The table lists minimum direct gaps for 8 crystals of space group Pmm2 that contain oxygen, calculated with r2SCAN in VASP 6.6.1. Relaxation was done separately, with PBE, ahead of these calculations. The mean atomic mass follows directly from the formula and is not a calculated value.

| crystal | mean atomic mass (u) | minimum direct gap (eV) |
|---|---|---|
| NaInSO | 46.47 | 0.7 |
| Li2TaNbO6 | 38.37 | 2.5 |
| Ba2SrTi3O9 | 43.32 | 2.7 |
| BaTi2PbO6 | 53.63 | 3.0 |
| Ba2ZrTiO6 | 50.97 | 3.1 |
| CaZr2PbO6 | 52.57 | 3.7 |
| KScHf2O6 | 53.70 | 3.8 |
| ZrHf2TiO8 | 52.01 | 4.0 |

Where the mean atomic mass is higher, the minimum direct gap is larger in most cases. BaTi2PbO6 and ZrHf2TiO8 run against this: BaTi2PbO6 has the higher mean atomic mass (53.63 u against 52.01 u), yet its minimum direct gap is smaller, 3.0 eV against 4.0 eV.